# Density and volume per atom of crystals that contain scandium

The following density and volume per atom values were obtained from UPET 0.3.1 calculations with PET-OMat-S. The set comprised 15 crystals that contain scandium.

| crystal | density (g/cm³) | volume per atom (Å³) |
|---|---|---|
| ScGaP (P-62m) | 4.645 | 17.4 |
| ScV2BrN2 (P-6m2) | 5.309 | 13.3 |
| ScZrNi3Ru3 (P-4m2) | 9.018 | 14.2 |
| ScAlSb2O6 (C2/m) | 5.307 | 12.9 |
| MgScGaC2 (P-4m2) | 3.658 | 14.8 |
| KScZr2O6 (Amm2) | 4.175 | 14.4 |
| ScTaO4 (P2_1/c) | 6.689 | 12.0 |
| Ca2ScTaO6 (I4/m) | 5.269 | 12.7 |
| Y3ScPt4Bi4 (P-43m) | 10.664 | 25.0 |
| Sc2GaIn3N6 (Cm) | 6.726 | 12.1 |
| Sc2Al (P6_3/mmc) | 3.035 | 21.3 |
| Sc5Ru3 (P6_3/mcm) | 5.753 | 19.0 |
| Sc3Ga2N5 (R-3m) | 5.273 | 10.8 |
| ScIn2N3 (Cmc2_1) | 5.620 | 15.6 |
| ScGe2Sb3Te4Se4 (C222) | 5.593 | 29.3 |

ScGe2Sb3Te4Se4 came out with the largest volume per atom, 29.3 Å³. At the other end, Sc3Ga2N5 gave 10.8 Å³. No clear relation between the density and the volume per atom was found in this table. The conversion used was as follows. Mean atomic mass in u was divided by volume per atom in Å³, and the result was multiplied by 1.6605 to obtain density in g/cm³.